Calculated densities of states near the Fermi level of crystals that contain silicon

Calculations with PBE in GPAW 26.7.0 provided the densities of states near the Fermi level of 8 crystals that contain silicon, which are presented in the following table. The calculations were performed on structures that had been relaxed with PBEsol beforehand. Unlike the other columns, the mean atomic mass is not a result of the calculations but is obtained from the formula of each crystal.

| crystal | structure | mean atomic mass (u) | DOS within 0.2 eV of the Fermi level (states/eV per atom) |
|---|---|---|---|
| HfNiSi2 | Pmn2_1 | 73 | 0.29 |
| Pd2SiGe | P2_1 | 78 | 0.30 |
| Hf2Ti2Si3Ge | Pm | 76 | 0.32 |
| HfW3Si4 | Pmm2 | 105 | 0.41 |
| Ni3PdSi2Sn2 | Pm | 72 | 0.43 |
| Co3Pd2Si3Ge2 | Cmmm | 62 | 0.53 |
| TiNiSi | P-62m | 45 | 0.63 |
| TiSi2 | fluorite | 35 | 1.08 |

The data suggest an inverse tendency: where the density of states near the Fermi level is higher, the mean atomic mass is usually lower. An exception is HfW3Si4. Its density of states near the Fermi level (0.41 states/eV per atom) is higher than that of HfNiSi2 (0.29 states/eV per atom), yet its mean atomic mass, 105 u, is higher than the 73 u of HfNiSi2. Averaged over the 3 crystals that contain titanium, the density of states near the Fermi level is 0.68 states/eV per atom. The remaining crystals average 0.39 states/eV per atom.